This table lists the maximum atomic orbital moment and maximum atomic spin moment of 7 point defects in crystals that contain yttrium. All values were calculated with PBEsol+SOC in VASP 6.6.1. Keep in mind where the structures come from. They were relaxed earlier with r2SCAN.

```
crystal    crystal structure                        defect  max. orbital moment of an atom (μB)  max. spin moment of an atom (μB)
YCuO2                   R-3m    Co-doped, cell of 28 atoms                                 0.16                             1.909
Y2Si2O7                 C2/m    Hf-doped, cell of 33 atoms                                 0.14                             0.465
YTaO4                   P2/c    Ru-doped, cell of 24 atoms                                 0.05                             1.851
BaY2O4                spinel  Ba vacancy, cell of 27 atoms                                 0.01                             0.360
LaY2Sc3O9                 Cm    Ca-doped, cell of 30 atoms                                 0.00                             0.392
YVO4                  I4_1/a     W-doped, cell of 24 atoms                                 0.00                             0.359
YAlO3                   Pnma    Ge-doped, cell of 40 atoms                                 0.00                             0.358
```

The maximum atomic orbital moment and the maximum atomic spin moment tend to rise together in this table. A crystal with a larger maximum atomic orbital moment will most often have a larger maximum atomic spin moment. A few may break the pattern. Here is a case that breaks the rule. Hf-doped Y2Si2O7 has a maximum atomic orbital moment of 0.14 μB, Ru-doped YTaO4 one of 0.05 μB. So the maximum atomic orbital moment is larger for Hf-doped Y2Si2O7. Its maximum atomic spin moment is 0.465 μB, though, and that is smaller than 1.851 μB for Ru-doped YTaO4.